Calculated mean nearest-neighbour distance and surface energy of films with (010) faces

We calculated the mean nearest-neighbour distance and surface energy of 11 films with (010) faces with PET-OMAD-S, using UPET 0.3.1. The results are collected in the table.

| crystal | crystal structure | film | mean nearest-neighbour distance (Å) | surface energy (J/m²) |
|---|---|---|---|---|
| HfTiGe2(010) | P2_1/m | 9.5 Å | 2.5837 | 1.7 |
| MgCdHgTe3(010) | Imm2 | 4.6 Å | 2.7414 | 0.2 |
| AlAu(010) | P2_1/m | 5.2 Å | 2.5296 | 1.2 |
| LiGaS2(010) | Pna2_1 | 3.9 Å | 2.2113 | 0.5 |
| Ru2SiGe(010) | Pmn2_1 | 11.7 Å | 2.4324 | 2.2 |
| PbCl2(010) | Pnma | 9.0 Å | 2.7692 | 0.1 |
| Ga2InP3(010) | Imm2 | 17.7 Å | 2.3725 | 0.8 |
| TiWO4(010) | Cmmm | 6.9 Å | 1.9206 | 0.9 |
| Y3AlO6(010) | Cm | 3.5 Å | 1.9715 | 0.9 |
| TaWMo(010) | Fmm2 | 11.5 Å | 2.7042 | 3.0 |
| Zr3MoC4(010) | C2/m | 8.1 Å | 2.1457 | 3.0 |

For this set of crystals, the mean nearest-neighbour distance and the surface energy appear to vary independently of each other.